**Crystals of space group P6/mmm: density of states near the Fermi level, mean nearest-neighbour distance and lattice parameter c**

Below are 13 crystals of space group P6/mmm with their density of states near the Fermi level, mean nearest-neighbour distance and lattice parameter c. The values come from calculations with optB88-vdW, run in SIESTA 5.4.2.

```
crystal	DOS within 0.2 eV of the Fermi level (states/eV per atom)	mean nearest-neighbour distance (Å)	c (Å)
NiGe	0.7	2.48	3.9905
FeGe	0.8	2.49	4.0709
CuGe	0.4	2.61	4.4097
LaIr3Si2	0.3	2.61	3.7006
CaZn5	0.3	2.66	4.1582
MoGe	0.6	2.69	4.3549
LaZn5	0.4	2.70	4.2054
LaCu2	0.6	2.71	3.8646
SrZn5	0.4	2.72	4.1930
RhPb	0.4	2.84	4.5771
IrPb	0.5	2.87	4.6318
LaIr3Pb2	0.6	2.88	4.3793
PtPb	0.8	2.94	5.0816
```

The mean nearest-neighbour distance and the lattice parameter c tend to rise together. A larger mean nearest-neighbour distance mostly goes with a larger lattice parameter c. One exception is LaCu2. It has a larger mean nearest-neighbour distance than CuGe (2.71 Å against 2.61 Å), but a smaller lattice parameter c (3.8646 Å against 4.4097 Å). The mean nearest-neighbour distance ranges from 2.48 Å for NiGe to 2.94 Å for PtPb.